The Young's modulus and elastic constant C12 shown for the following 13 crystals that contain oxygen were obtained by calculation, with PBEsol as the method and VASP 6.6.1 as the code.

| crystal | structure | Young's modulus (GPa) | C12 (GPa) |
|---|---|---|---|
| Ba4Sb2O | I4/mmm | 56 | 19.72 |
| SrMoO4 | I4_1/a | 87 | 61.89 |
| Sc2InCuO4 | P-6m2 | 138 | 71.31 |
| GaInO3 | R-3 | 198 | 159.85 |
| LaTaSiGeO8 | I-4m2 | 198 | 60.30 |
| ZrO2 | P4_2/nmc | 203 | 223.36 |
| HfSnPb2O6 | P4/mmm | 228 | 94.09 |
| HfGeO4 | I4_1/amd | 241 | 83.35 |
| BaFeO3 | cubic perovskite | 244 | 105.94 |
| Sr2ZrHfO6 | P4/m | 248 | 94.43 |
| TiSi2SnO8 | I-4m2 | 254 | 82.15 |
| K2TaSbO6 | Fm-3m | 304 | 72.60 |
| SO3 | R-3c | 457 | 5.74 |

In this table, the Young's modulus and the elastic constant C12 show no clear relation to each other. Of all entries, Ba4Sb2O shows the lowest Young's modulus, 56 GPa, while SO3 shows the highest, 457 GPa.